## Elastic constant C44, elastic constant C13 and Young's modulus of crystals of two elements

Listed here are 8 crystals of two elements together with their elastic constant C44, elastic constant C13 and Young's modulus, which were obtained from PBEsol calculations in VASP.

| crystal | structure | C44 (GPa) | C13 (GPa) | Young's modulus (GPa) |
|---|---|---|---|---|
| CuW | P4/nmm | 49 | 152.1 | 190.3 |
| Si7Sn | R3m | 45 | 42.0 | 117.8 |
| NbGa2 | P6/mmm | 91 | 95.2 | 107.4 |
| BaSi2 | CdI2 type | 54 | 34.3 | 97.2 |
| SrS2 | I4/mcm | 30 | 28.1 | 78.3 |
| SrAl2 | P6/mmm | 40 | 31.8 | 64.2 |
| SnS | WC type | 21 | 47.8 | 40.9 |
| In2Au | CdI2 type | 20 | 58.4 | 37.9 |

- Moving to entries with a higher elastic constant C44, one usually finds that the Young's modulus is higher as well.
- Compared with CuW, NbGa2 has a higher elastic constant C44 (91 GPa vs. 49 GPa) and still a lower Young's modulus (107.4 GPa vs. 190.3 GPa), contrary to the trend.
- BaSi2 and Si7Sn provide a further exception: with 54 GPa, the elastic constant C44 of BaSi2 is higher than the 45 GPa of Si7Sn, while the Young's modulus of BaSi2, at 97.2 GPa, is lower than that of Si7Sn (117.8 GPa).
- With 190.3 GPa, CuW shows the highest Young's modulus in the table, while the lowest Young's modulus, 37.9 GPa, belongs to In2Au.